# Volume per atom and net spin moment per atom across crystals that contain magnesium

For 13 crystals that contain magnesium, we calculated the volume per atom and net spin moment per atom with PBE+U, using VASP, and collect the results here.

```
crystal     structure  volume per atom (Å³)  net moment per atom (μB)
Eu2Mg17Ru4      I-42m                 22.08                      0.61
EuMg16Al12      I-43m                 20.41                      0.25
SrMgCr4O8        Imm2                 13.91                      0.86
MgMn4O5          P3m1                 13.73                      0.00
MgMn7O8            Cm                 13.71                      0.31
MgV2Ag2F14       C2/m                 13.56                      0.00
MgCr2F10           C2                 13.55                      0.00
Na2MgVF7         Imma                 13.13                      0.18
Na2MgVF8          I-4                 12.57                      0.08
MgMnPtO4         Imma                 11.87                      0.00
Gd2MgTiO6      P2_1/c                 11.86                      1.40
Mg2CrGeO5      P4/nmm                 11.85                      0.44
MgFe2F8          I422                 11.74                      0.00
```

Within this set, volume per atom and net spin moment per atom appear unrelated. Mean net spin moment per atom: 0.05 μB for the 5 crystals that contain fluorine, 0.48 μB for the others.